# Calculated elastic constant C44 and mean nearest-neighbour distance of crystals that contain carbon

Below are the elastic constant C44 and mean nearest-neighbour distance of 11 crystals that contain carbon, obtained from PET-OMAD-S calculations in UPET 0.3.1. Some of the crystals considered exist only on paper, and calculations of this kind cannot show whether all of them can be made.

| crystal | structure | C44 (GPa) | mean nearest-neighbour distance (Å) |
|---|---|---|---|
| HfNb3Si2C6 | P3m1 | 33 | 1.9924 |
| SiGePbC | R3m | 29 | 2.1099 |
| Al2CuGeC | P3m1 | 26 | 2.1671 |
| GePb2C2 | R3m | 5 | 2.2039 |
| ZrTa5C6 | P-3m1 | 210 | 2.2264 |
| ZrTa4C5 | R-3m | 210 | 2.2278 |
| SrAl2C2 | P-3m1 | 97 | 2.2321 |
| ZrHf2CN2 | P3m1 | 183 | 2.2444 |
| Sc2Cd2P2C | P-6m2 | 41 | 2.3843 |
| Hf5Al2C3 | R-3m | 97 | 2.3927 |
| Ge3Pb5C2 | I-4m2 | 21 | 2.5322 |

The elastic constant C44 and the mean nearest-neighbour distance show no clear relation in this table. Averaged over the 3 crystals that contain zirconium, the elastic constant C44 is 201 GPa, against 44 GPa for the rest.